Calculated lattice parameter a and density for crystals with the rutile structure

Lattice parameter a and density of 15 crystals with the rutile structure, from MACE-MPA-0 calculations in MACE 0.3.16. Mean atomic mass comes from the formula alone.

```
crystal  a (Å)  mean atomic mass (u)  density (g/cm³)
PbCl2     6.80                 92.70             4.43
RuSe2     5.64                 86.34             6.95
TiSe2     6.26                 68.60             4.88
Zr2N      5.44                 65.48             6.69
RuS2      5.34                 55.06             5.23
GeS2      6.02                 45.58             3.62
RuO2      4.60                 44.36             6.71
NbO2      4.99                 41.63             5.65
V2N       4.69                 38.63             5.94
ZnF2      4.81                 34.46             4.66
MgCl2     6.02                 31.74             2.34
FeF2      4.82                 31.28             4.01
VO2       4.53                 27.65             4.44
MgC2      3.91                 16.11             2.09
CaH2      5.00                 14.03             1.51
```

Mostly, a crystal with a larger lattice parameter a also has a higher mean atomic mass. Against the trend, CaH2 has a larger lattice parameter a than RuO2, 5.00 Å against 4.60 Å, while its mean atomic mass of 14.03 u is lower than the 44.36 u of RuO2. With one element replaced down its group (RuO2 4.60 Å, RuS2 5.34 Å, RuSe2 5.64 Å), lattice parameter a goes up at each step. For the 3 crystals that contain oxygen, the mean lattice parameter a is 4.71 Å, compared with 5.40 Å for the rest. Lattice parameter a is largest for PbCl2 (6.80 Å) and smallest for MgC2 (3.91 Å).